We calculated defect formation energy and gap between filled and empty levels for 7 point defects in crystals that contain tellurium. The method was PBE+D3(BJ), and the program was CP2K.

```
crystal      crystal structure                                                defect  defect formation energy (eV)  gap between filled and empty levels (eV)
GaIn3TeSe3                P3m1            Se vacancy (site 1 of 3), cell of 31 atoms                          2.37                                     0.199
Bi4Sb2Te5Se               P3m1     Te-on-Bi antisite (site 3 of 4), cell of 36 atoms                          1.36                                     0.000
Sb2TeSe2                  R-3m                   Se-on-Te antisite, cell of 35 atoms                         −0.28                                     0.044
Sb4Te3Se3                 C2/m  Sb vacancy (next to 4 Se and 2 Te), cell of 29 atoms                          1.54                                     0.000
Ga2TeSe                  P-6m2                     Se interstitial, cell of 33 atoms                          1.75                                     0.389
Ga4TeSe2S                 P3m1                      H interstitial, cell of 33 atoms                          1.74                                     0.000
Ga4TeSe3                  P3m1     Te-on-Se antisite (site 3 of 3), cell of 32 atoms                          0.60                                     0.497
```

The defect formation energy hardly separates the Se interstitial in Ga2TeSe (1.75 eV) from the H interstitial in Ga4TeSe2S (1.74 eV). The gap between filled and empty levels does, at 0.389 eV and 0.000 eV. Knowing the defect formation energy of a crystal here says little about its gap between filled and empty levels. For the 4 crystals that contain gallium, the mean gap between filled and empty levels is 0.271 eV. For the rest it is 0.015 eV.

The defect energies refer to the pure elements as the source and sink of atoms. The defects carry no charge.